Results for crystals of three elements: effective hole mass and band gap

The effective hole mass and band gap given here for 6 crystals of three elements were obtained by calculation, with MS2 as the method and VASP as the code. Structural relaxation was carried out earlier with rev-vdW-DF2, and the relaxed structures served as input for these calculations.

\begin{tabular}{lrrr}
\hline
crystal & structure & hole mass (mₑ) & band gap (eV) \\
\hline
GeBi2Te4 & R3m & 0.182 & 0.31 \\
Sc2TeSe2 & R3m & 0.470 & 0.47 \\
MoTeSe & P6\_3mc & 1.140 & 0.74 \\
MgPbO2 & P4mm & 0.894 & 1.93 \\
SnPb2I6 & P3m1 & 1.249 & 2.17 \\
AlB2N3 & Cm & 1.076 & 3.43 \\
\hline
\end{tabular}

Comparing the columns shows that a larger band gap mostly accompanies a larger effective hole mass, even if the pattern has exceptions. The comparison between MoTeSe and MgPbO2 departs from this pattern, since MoTeSe has the larger effective hole mass, 1.140 mₑ against 0.894 mₑ, while its band gap is smaller, 0.74 eV against 1.93 eV.